Computed distance to the site's neighbours, change in volume per atom and substitution energy for a set of point defects in crystals that contain aluminium

The table lists 8 point defects in crystals that contain aluminium with their distance to the site's neighbours, change in volume per atom and substitution energy, calculated with PET-MAD-S 1.6 in UPET.

<table>
<tr><th>crystal</th><th>crystal structure</th><th>defect</th><th>mean distance to neighbours (Å)</th><th>change in volume (%)</th><th>substitution energy (eV)</th></tr>
<tr><td>CaAl2</td><td>cubic Laves</td><td>Si-doped, cell of 24 atoms</td><td>2.8351</td><td>-1.2</td><td>0.07</td></tr>
<tr><td>Al2PN</td><td>R3m</td><td>Si-doped, cell of 52 atoms</td><td>1.7939</td><td>-0.2</td><td>0.24</td></tr>
<tr><td>LiAl</td><td>Fd-3m</td><td>Ag-doped, cell of 32 atoms</td><td>2.7372</td><td>0.2</td><td>0.68</td></tr>
<tr><td>Ti4Nb3Al9</td><td>P4/mmm</td><td>V-doped, cell of 32 atoms</td><td>2.7955</td><td>-0.8</td><td>0.73</td></tr>
<tr><td>ScAlAs2</td><td>R-3m</td><td>Zn-doped, cell of 28 atoms</td><td>2.6986</td><td>0.0</td><td>0.90</td></tr>
<tr><td>Al2In3P5</td><td>R3m</td><td>Sb-doped, cell of 30 atoms</td><td>2.6804</td><td>2.2</td><td>1.12</td></tr>
<tr><td>LaAlNi4</td><td>P-6m2</td><td>Cd-doped, cell of 36 atoms</td><td>2.5704</td><td>1.1</td><td>1.41</td></tr>
<tr><td>Al3In2As3P2</td><td>R3m</td><td>Si-doped, cell of 30 atoms</td><td>2.4452</td><td>0.9</td><td>2.15</td></tr>
</table>

Of all entries, the substitution energy is highest for Si-doped Al3In2As3P2, at 2.15 eV, and lowest for Si-doped CaAl2, at 0.07 eV. As a rule, the change in volume per atom rises with the substitution energy in this table. Si-doped Al3In2As3P2 and Sb-doped Al2In3P5 run against this. Si-doped Al3In2As3P2 has the higher substitution energy (2.15 eV against 1.12 eV), but its change in volume per atom, 0.9 %, is smaller than the 2.2 % of Sb-doped Al2In3P5.